We calculated the basal-plane lattice thermal conductivity at 300 K and density of 10 crystals that contain aluminium with PET-OMat-S in UPET 0.3.1. The results are collected in the table below.

```
crystal              basal-plane lattice thermal conductivity at 300 K (W/(m K))  density (g/cm³)
Sc2AlGaN4 (I-4)                                                            38.29             3.92
Al5SbAs3P (R3m)                                                            31.83             3.51
AlGa2InAs4 (I-42m)                                                         17.12             4.80
Al2Ga3N5 (R3m)                                                            128.96             4.89
AlGa2In2Sb5 (I-4m2)                                                        10.96             5.12
ScAl2GaN4 (R3m)                                                            10.20             4.89
Al2Se3 (R-3c)                                                               4.17             4.58
AlGa3P4 (I-42m)                                                            46.81             3.58
Al2In3N5 (R3m)                                                             53.08             5.63
AlF3 (R-3c)                                                                15.13             3.01
```

In this table, the density and the basal-plane lattice thermal conductivity at 300 K show no clear relation. For AlGa2InAs4 and Al2Ga3N5, the density is 4.80 g/cm³ and 4.89 g/cm³, respectively, which is nearly the same. The basal-plane lattice thermal conductivity at 300 K is 17.12 W/(m K) and 128.96 W/(m K), which is clearly different.